The table lists density and band gap for 13 crystals that contain phosphorus, calculated with PBE+D3 in VASP 6.6.1. Mean atomic mass comes from the formula, not from the calculations.

```
crystal     structure  density (g/cm³)  band gap (eV)  mean atomic mass (u)
Sr2HgP2          Ibam              5.4            0.4                    88
CdSnAsP    I2_12_12_1              5.2            0.0                    84
Ga2PN            P3m1              4.8            0.0                    46
InP       zinc blende              4.7            0.6                    73
BP          NiAs type              3.4            0.0                    21
CaBe2AsP         C2/m              3.3            0.6                    33
GaAlP2         Pmc2_1              3.2            1.4                    40
B2PN               Cm              2.9            0.0                    17
Al2PN            P3m1              2.7            0.0                    25
AlBP2           P-4m2              2.6            0.7                    25
Al2PN           P-6m2              2.5            0.0                    25
AlBPN           P-6m2              2.3            0.4                    21
B2PN            P-6m2              2.2            0.0                    17
```

The density is highest for Sr2HgP2, at 5.4 g/cm³, and lowest for B2PN (P-6m2), at 2.2 g/cm³. Crystals with a higher density mostly have a higher mean atomic mass as well. Against this tendency, the density of B2PN (Cm) exceeds that of Al2PN (P-6m2) (2.9 g/cm³ against 2.5 g/cm³), while its mean atomic mass is lower: 17 u against 25 u. Although its atoms are heavier, Al2PN (P-6m2) is less dense than B2PN (Cm). They take up more room, 16.3 Å³ per atom compared with 9.7 Å³, and since density is mean atomic mass over volume per atom, this decides it. BP and Al2PN (P3m1) are another exception. BP has the higher density (3.4 g/cm³ against 2.7 g/cm³), yet its mean atomic mass is lower than that of Al2PN (P3m1) (21 u against 25 u). Al2PN (P3m1) is less dense than BP despite heavier atoms, because its atoms take up more room: 15.0 Å³ per atom against 10.1 Å³. Density is the mean atomic mass divided by the volume per atom, so the extra room outweighs the extra mass.

Not all of these crystals are necessarily makeable, which these calculations cannot show. Some exist only on paper.